Films with (110) faces: electron affinity, band gap and ionisation energy

Listed here are 6 films with (110) faces together with their electron affinity, band gap and ionisation energy, each value having been calculated at the PBE level in CP2K 2026.2. The crystal structures used in these calculations had previously been relaxed with PBEsol.

```
crystal         crystal structure    film  electron affinity (eV)  band gap (eV)  ionisation energy (eV)
NaLiCl2(110)               P4/mmm  10.7 Å                    1.35            5.4                     6.8
Mg4ZnO5(110)                 I4/m   4.7 Å                    2.81            1.8                     4.6
AlSb(110)             zinc blende   4.4 Å                    3.74            1.4                     5.1
K4NiPtH4(110)              P4/mmm   5.7 Å                    1.81            0.3                     2.1
Sc2AlGaN4(110)             P4/mmm   6.5 Å                    3.49            0.3                     3.8
TiPtGe(110)          half-Heusler  12.5 Å                    4.08            0.2                     4.2
```

A larger band gap is usually accompanied by a smaller electron affinity in this table. Not every pair follows the trend. AlSb(110), whose band gap is larger than that of K4NiPtH4(110) (1.4 eV versus 0.3 eV), has an electron affinity of 3.74 eV, which is larger than the 1.81 eV found for K4NiPtH4(110). The extremes of the electron affinity in this set are TiPtGe(110), at 4.08 eV, and NaLiCl2(110), at 1.35 eV, the former being the largest and the latter the smallest.